The Grüneisen parameter, elastic constant C33 and bulk modulus of 19 crystals of space group R3m that contain tellurium were calculated with PBEsol, using VASP, and are given in the table.

| crystal | Grüneisen parameter at 300 K | C33 (GPa) | bulk modulus (GPa) |
|---|---|---|---|
| MgTe | 0.386 | 57.20 | 37 |
| MgCdTe2 | 0.472 | 61.29 | 39 |
| HgCdTe2 | 0.636 | 68.16 | 42 |
| MgZnTe2 | 0.642 | 76.07 | 42 |
| GePbTeSe | 1.328 | 58.63 | 44 |
| ZnCdTe2 | 0.763 | 81.13 | 45 |
| HgZnTe2 | 0.790 | 79.79 | 45 |
| Hg2TeSe | 0.534 | 74.93 | 46 |
| Cd2TeSe | 0.580 | 73.91 | 46 |
| CdHgTeSe | 0.494 | 72.57 | 46 |
| SnTe | 1.994 | 69.08 | 47 |
| Cd2TeS | 0.591 | 80.20 | 49 |
| SnPbTeSe | 2.079 | 71.60 | 50 |
| MgPbTeSe | 1.863 | 80.05 | 52 |
| ZnHgTeS | 0.838 | 96.92 | 55 |
| CdPbTeSe | 2.207 | 75.91 | 56 |
| Zn2TeSe | 0.897 | 104.43 | 57 |
| Zn2TeS | 0.940 | 115.70 | 60 |
| ZnBeTeSe | 0.896 | 126.22 | 62 |

Of all entries, ZnBeTeSe has the highest bulk modulus, 62 GPa, and MgTe the lowest bulk modulus, 37 GPa. On the whole, elastic constant C33 follows bulk modulus: the higher the bulk modulus, the higher the elastic constant C33, with exceptions. SnPbTeSe and ZnCdTe2 go against this: SnPbTeSe has the higher bulk modulus (50 GPa against 45 GPa) but the lower elastic constant C33 (71.60 GPa against 81.13 GPa). CdPbTeSe and Zn2TeSe have nearly equal bulk modulus (56 GPa, 57 GPa) but clearly different elastic constant C33 (75.91 GPa, 104.43 GPa).